**Poisson's ratio, density and longitudinal speed of sound of crystals that contain silver**

This brief covers 10 crystals that contain silver. Their Poisson's ratio, density and longitudinal speed of sound were calculated with PET-OMAD-S, run in UPET 0.3.1.

```
crystal             Poisson's ratio  density (g/cm³)  longitudinal speed of sound (km/s)
Ag6SbPS6 (R3)                0.4161              5.7                                 2.6
InAg4Au2Sn (P3m1)            0.4261             11.9                                 3.1
InAgAu2 (P3m1)               0.4003             14.1                                 3.2
Y2AgAu (Heusler)             0.3280              8.9                                 3.7
Al3InAg4 (P-6m2)             0.3896              7.6                                 3.9
ZnAg3 (Cu3Au type)           0.3485             10.2                                 4.0
Mg2AgPdSb2 (P-4m2)           0.3329              6.5                                 4.0
AlAg8 (I4/mmm)               0.3485             10.0                                 4.1
NaLi2AgS2 (P-4m2)            0.3620              3.2                                 4.4
AgPtMo2 (Pmm2)               0.3191             13.5                                 5.3
```

Of all the entries, InAg4Au2Sn has the highest Poisson's ratio, at 0.4261. The lowest Poisson's ratio, 0.3191, is found for AgPtMo2. Where the longitudinal speed of sound is higher, the Poisson's ratio is mostly lower. For NaLi2AgS2 and Y2AgAu the order is different: NaLi2AgS2 has the higher longitudinal speed of sound (4.4 km/s versus 3.7 km/s), while its Poisson's ratio (0.3620) is higher than that of Y2AgAu (0.3280). Splitting the table, the 3 crystals that contain indium give a mean Poisson's ratio of 0.4053, and the rest give 0.3507.